# Table of transverse speed of sound, minimum optical phonon frequency and shear modulus for crystals of space group Cmmm

We calculated the transverse speed of sound, minimum optical phonon frequency and shear modulus of 9 crystals of space group Cmmm with PBE. The runs were done in VASP. The table shows the results.

| crystal | transverse speed of sound (km/s) | min. optical phonon at Γ (cm⁻¹) | shear modulus (GPa) |
|---|---|---|---|
| ScTaO4 | 3.76 | -42.91 | 93 |
| BiVO4 | 2.96 | -423.67 | 60 |
| SnSiO4 | 4.63 | 142.26 | 121 |
| MnSiO4 | 5.57 | 155.13 | 144 |
| Hf4CN | 2.82 | 44.94 | 102 |
| Ir2RuWO8 | 3.01 | -85.31 | 90 |
| HfSnO4 | 3.48 | 117.16 | 94 |
| TaSi | 2.83 | -97.92 | 88 |
| HfSiO4 | 4.27 | 152.06 | 132 |

The largest value of the minimum optical phonon frequency is 155.13 cm⁻¹, for MnSiO4. The smallest is -423.67 cm⁻¹, for BiVO4. Crystals with a higher shear modulus mostly have a higher minimum optical phonon frequency. Hf4CN is an exception. Its shear modulus is higher than that of HfSnO4 (102 GPa against 94 GPa). But its minimum optical phonon frequency is lower: 44.94 cm⁻¹ against 117.16 cm⁻¹. Mean minimum optical phonon frequency of the 4 crystals that contain silicon: 87.88 cm⁻¹. Mean minimum optical phonon frequency of the others: -77.96 cm⁻¹. Negative entries in the phonon table are imaginary frequencies. Where one appears, the structure is not stable in this form.